Crystals of space group Pm that contain tin: density and lattice parameter b

LDA calculations in GPAW gave the density and lattice parameter b listed here for 8 crystals of space group Pm that contain tin.

| crystal | density (g/cm³) | b (Å) |
|---|---|---|
| Hf2GeSnO8 | 8.67 | 3.4524 |
| Ge8Sn3C | 5.79 | 3.9451 |
| Si5GeSn2 | 4.05 | 4.0235 |
| Si5Sn3 | 4.24 | 4.1022 |
| Cu2AgSn | 9.89 | 4.3227 |
| AgAuPd4Sn4 | 10.78 | 4.4221 |
| Cu4AgAuSn4 | 9.75 | 4.4261 |
| Cu3Ag3Sn2 | 10.07 | 4.4616 |

- On the whole, the lattice parameter b is larger where the density is higher.
- Hf2GeSnO8 and Si5GeSn2 are an exception. With 8.67 g/cm³ against 4.05 g/cm³, Hf2GeSnO8 has the higher density, yet its lattice parameter b of 3.4524 Å is smaller than the 4.0235 Å of Si5GeSn2.
- Of the crystals, 4 contain silver. Their mean density is 10.12 g/cm³, against 5.69 g/cm³ for the others.
- The density ranges from 4.05 g/cm³ for Si5GeSn2 to 10.78 g/cm³ for AgAuPd4Sn4.